Crystals that contain barium: maximum zone-centre phonon frequency without LO shift, volume per atom, formation energy and density

For 12 crystals that contain barium, the maximum zone-centre phonon frequency without LO shift, volume per atom, formation energy and density were computed at the SevenNet-0 level with SevenNet. The results are collected in the table.

| crystal | max. phonon at Γ, no LO shift (cm⁻¹) | volume per atom (Å³) | formation energy (eV/atom) | density (g/cm³) |
|---|---|---|---|---|
| BaCaRu2O6 (I-42m) | 516 | 12.676 | -1.7528 | 6.2 |
| BaCaTiSnO6 (I-4) | 747 | 13.106 | -2.6614 | 5.6 |
| Ba2TiRuO6 (Pmm2) | 568 | 13.338 | -2.4576 | 6.5 |
| Ba2CaSn3O9 (P-3m1) | 739 | 14.272 | -2.1856 | 6.3 |
| Ba3Zr2TaO9 (P4/mmm) | 580 | 15.003 | -3.1580 | 6.8 |
| Ba2NbInO6 (Amm2) | 709 | 15.284 | -2.5530 | 6.3 |
| Ba2TiPbO6 (Amm2) | 644 | 15.296 | -2.4290 | 6.8 |
| Ba2TlReO6 (Fm-3m) | 722 | 17.582 | -1.9892 | 7.2 |
| Ba3AlPO7 (P6_3mc) | 1055 | 18.363 | -2.8320 | 4.4 |
| BaMnCoGe2 (Fdd2) | 241 | 20.848 | -0.2931 | 6.3 |
| BaMnAsP (I4/mmm) | 312 | 22.535 | -0.7458 | 5.5 |
| BaCdSbF (P4/nmm) | 219 | 26.631 | -1.8045 | 6.1 |

Among the crystals listed, Ba3AlPO7 has the highest maximum zone-centre phonon frequency without LO shift, at 1055 cm⁻¹, and BaCdSbF the lowest, at 219 cm⁻¹. The maximum zone-centre phonon frequency without LO shift is mostly lower where the formation energy is higher. An exception is formed by Ba2CaSn3O9 and Ba3Zr2TaO9: the formation energy of Ba2CaSn3O9 (-2.1856 eV/atom) is higher than that of Ba3Zr2TaO9 (-3.1580 eV/atom), yet its maximum zone-centre phonon frequency without LO shift (739 cm⁻¹) is higher than that of Ba3Zr2TaO9 (580 cm⁻¹). For the 9 crystals that contain oxygen, the maximum zone-centre phonon frequency without LO shift averages 698 cm⁻¹, whereas the remaining crystals average 257 cm⁻¹.